Results for crystals of space group P3m1 that contain tellurium: lattice parameter a, shear modulus and elastic constant C13

We calculate the lattice parameter a, shear modulus and elastic constant C13 of 15 crystals of space group P3m1 that contain tellurium with PBEsol in GPAW, and the table below gives the results.

```json
[
  {"crystal": "Zn4TeS3", "a (Å)": 3.91, "shear modulus (GPa)": 30.2, "C13 (GPa)": 40.5},
  {"crystal": "Zn2HgTeS2", "a (Å)": 4.02, "shear modulus (GPa)": 16.3, "C13 (GPa)": 41.1},
  {"crystal": "GeSn2Te2S", "a (Å)": 4.21, "shear modulus (GPa)": 27.7, "C13 (GPa)": 30.1},
  {"crystal": "Ge2SnTe3", "a (Å)": 4.24, "shear modulus (GPa)": 31.2, "C13 (GPa)": 26.6},
  {"crystal": "Cd4TeSeS2", "a (Å)": 4.27, "shear modulus (GPa)": 15.0, "C13 (GPa)": 38.6},
  {"crystal": "ZnCd2Te2Se", "a (Å)": 4.38, "shear modulus (GPa)": 15.6, "C13 (GPa)": 32.7},
  {"crystal": "Sn2PbTe2Se", "a (Å)": 4.40, "shear modulus (GPa)": 30.4, "C13 (GPa)": 37.6},
  {"crystal": "MgBeHg2Te4", "a (Å)": 4.42, "shear modulus (GPa)": 14.7, "C13 (GPa)": 28.9},
  {"crystal": "Mg3Te2Se", "a (Å)": 4.43, "shear modulus (GPa)": 12.4, "C13 (GPa)": 27.4},
  {"crystal": "Cd2HgTe2S", "a (Å)": 4.43, "shear modulus (GPa)": 14.2, "C13 (GPa)": 32.1},
  {"crystal": "ZnCd2Te3", "a (Å)": 4.47, "shear modulus (GPa)": 16.7, "C13 (GPa)": 29.6},
  {"crystal": "ZnCdHgTe3", "a (Å)": 4.48, "shear modulus (GPa)": 16.5, "C13 (GPa)": 29.7},
  {"crystal": "Cd2Hg2Te3Se", "a (Å)": 4.52, "shear modulus (GPa)": 13.5, "C13 (GPa)": 29.7},
  {"crystal": "InAuTe2", "a (Å)": 4.54, "shear modulus (GPa)": 10.9, "C13 (GPa)": 29.1},
  {"crystal": "HgPb2TeS2", "a (Å)": 4.85, "shear modulus (GPa)": 7.7, "C13 (GPa)": 7.7}
]
```

Sorting the rows by shear modulus shows that the lattice parameter a mostly drops along the way, so a higher shear modulus tends to mean a smaller lattice parameter a. Sn2PbTe2Se and Zn2HgTeS2 go against this tendency: Sn2PbTe2Se has the higher shear modulus (30.4 GPa against 16.3 GPa), yet its lattice parameter a is larger, 4.40 Å against 4.02 Å. HgPb2TeS2 has the largest lattice parameter a in the table, 4.85 Å, and Zn4TeS3 has the smallest lattice parameter a, 3.91 Å.

Whether all of these crystals can be made lies outside what such calculations show, and some are known only on paper.